**Density and volume per atom across crystals of two elements**

Calculations with PBE, run in the unnamed plane-wave code, supply the density and volume per atom of the 6 crystals of two elements in the table.

| crystal | structure | density (g/cm³) | volume per atom (Å³) |
|---|---|---|---|
| GeO2 | P6_322 | 3.184 | 18.190 |
| Li3In2 | R-3m | 4.317 | 19.269 |
| SnC7 | Pmm2 | 5.329 | 7.899 |
| Sr3Hg2 | P4/mbm | 5.912 | 37.303 |
| GaCo | CsCl type | 8.929 | 11.963 |
| LiHg | CsCl type | 9.248 | 18.632 |

At the top of the range in density stands LiHg with 9.248 g/cm³. At the bottom stands GeO2 with 3.184 g/cm³. Across the table, the density and the volume per atom appear unrelated. The density follows from two quantities, the mean atomic mass and the volume per atom. Dividing the first, in u, by the second, in Å³, and multiplying by 1.6605 yields g/cm³.